Computed minimum direct gap, volume per atom and effective hole mass, crystals that contain iodine

Calculations with optB88-vdW in SIESTA gave the minimum direct gap, volume per atom and effective hole mass of the 13 crystals that contain iodine in this table.

| crystal | structure | minimum direct gap (eV) | volume per atom (Å³) | hole mass (mₑ) |
|---|---|---|---|---|
| CsGeI2Br | Pmm2 | 0.731 | 39.310 | 0.103 |
| CsGeI2Cl | Pmm2 | 0.788 | 38.007 | 0.107 |
| RbPbI2Br | Pmmm | 2.328 | 44.245 | 0.431 |
| HfIN | R-3m | 2.120 | 21.153 | 0.574 |
| Sb2Te2ICl | P3m1 | 0.639 | 34.807 | 0.584 |
| InTeI | P2_1/c | 0.913 | 37.044 | 0.623 |
| Sc2Te2ICl | P3m1 | 1.415 | 30.977 | 0.658 |
| YIO | P4/nmm | 3.644 | 23.960 | 0.664 |
| LaIO | P4/nmm | 3.176 | 26.649 | 0.695 |
| SnPb3I8 | P3m1 | 2.064 | 42.575 | 0.937 |
| KI | rock salt | 4.127 | 42.482 | 0.956 |
| K2MgI4 | I4/mmm | 2.779 | 40.475 | 1.171 |
| Ca3SnI8 | P3m1 | 2.358 | 40.423 | 2.524 |

The effective hole mass ranges from 0.103 mₑ for CsGeI2Br to 2.524 mₑ for Ca3SnI8. Where the effective hole mass is larger, the minimum direct gap tends to be larger as well. Compare InTeI and RbPbI2Br: InTeI has the larger effective hole mass (0.623 mₑ, 0.431 mₑ), but the smaller minimum direct gap (0.913 eV, 2.328 eV).